Table of band gaps for crystals of space group Cm that contain oxygen

For 15 crystals of space group Cm that contain oxygen I calculated the band gaps with LAK, using VASP. The results are in the table below. All structures come from an earlier relaxation with r2SCAN. Mean atomic masses are not from the calculations but from the formulas.

| crystal | band gap (eV) | mean atomic mass (u) |
|---|---|---|
| ScAlO3 | 3.74 | 24 |
| Ta2O5 | 3.73 | 63 |
| ScAl2InO6 | 3.57 | 31 |
| Ta2Nb4O15 | 3.23 | 46 |
| Ta3NbN4O4 | 2.56 | 63 |
| Hf3Ti3N4O6 | 2.46 | 52 |
| MgZn7O8 | 1.76 | 38 |
| Hf2WMoO10 | 1.10 | 57 |
| MgZn6SnO8 | 0.76 | 41 |
| BaSrBi2O6 | 0.60 | 74 |
| Ti2FeRuO6 | 0.00 | 35 |
| FeRuSb2O6 | 0.00 | 50 |
| HfTi2WO8 | 0.00 | 49 |
| ZrNb2Pb3O9 | 0.00 | 70 |
| Sc2Al3InCu3O12 | 0.00 | 32 |

With almost equal band gaps, 3.74 eV for ScAlO3 and 3.73 eV for Ta2O5, the two still differ clearly in mean atomic mass: 24 u against 63 u. Mean atomic mass does not follow band gap in any obvious way in these data. Mean band gap: 3.17 eV for the 3 crystals that contain tantalum, 1.17 eV for all others.